Young's modulus, elastic constant C11 and formation energy of crystals of two elements: calculated values

Listed below are 14 crystals of two elements together with their Young's modulus, elastic constant C11 and formation energy. These quantities were computed with r2SCAN, and the calculations were run in GPAW 26.7.0.

```
crystal     structure  Young's modulus (GPa)  C11 (GPa)  formation energy (eV/atom)
Sr2Si    antifluorite                  49.10       70.6                      -0.461
Mg2Si    antifluorite                 119.02      128.6                      -0.209
CaIn3      Cu3Au type                  60.55       70.4                      -0.406
TiRu        CsCl type                 301.65      453.7                      -0.841
LaTe        rock salt                  61.97      146.7                      -1.835
BaO         rock salt                  99.64      135.9                      -2.708
ZrC         rock salt                 415.37      477.2                      -1.074
Si7Ge           P-43m                 161.93      162.4                       0.007
CdTe           P6_422                  49.06       66.5                      -0.466
MnAl2          P4/mmm                 169.11      222.4                      -0.174
YZn         CsCl type                  97.38      101.1                      -0.409
ZnCu        CsCl type                 105.71      141.8                      -0.102
Ca2Ge    antifluorite                  65.60       87.6                      -0.709
CoPt3      Cu3Au type                 250.42      338.2                      -0.142
```

The Young's modulus and the elastic constant C11 vary largely in the same direction: a higher Young's modulus usually coincides with a higher elastic constant C11. A counterexample is provided by Mg2Si and LaTe. With a Young's modulus of 119.02 GPa, Mg2Si exceeds the 61.97 GPa of LaTe in this respect, yet its elastic constant C11 is lower: 128.6 GPa, as opposed to 146.7 GPa for LaTe.